This table brings together 10 crystals that contain rhenium and reports their mean nearest-neighbour distance and formation energy, which we compute with r2SCAN in VASP.

| crystal | structure | mean nearest-neighbour distance (Å) | formation energy (eV/atom) |
|---|---|---|---|
| ReTe2 | Pa-3 | 2.69 | 0.205 |
| NbRe2 | CdI2 type | 2.71 | 0.112 |
| GaIrRe6 | P4/mmm | 2.73 | 0.101 |
| TaReW | Amm2 | 2.74 | -0.186 |
| ReB2 | P6_3/mmc | 1.96 | -0.440 |
| Y2Re4SiGeC2 | Amm2 | 2.21 | -0.472 |
| AgReO4 | I4_1/a | 1.88 | -1.345 |
| ReO3 | ReO3 type | 1.88 | -1.660 |
| Na5ReO6 | C2/m | 2.07 | -1.914 |
| ReW2O9 | P-3m1 | 1.88 | -2.068 |

A higher formation energy usually goes with a larger mean nearest-neighbour distance, although the trend is not strict. One exception involves ReTe2 and TaReW. Although ReTe2 has the higher formation energy, with 0.205 eV/atom against -0.186 eV/atom, its mean nearest-neighbour distance of 2.69 Å is smaller than that of TaReW, 2.74 Å.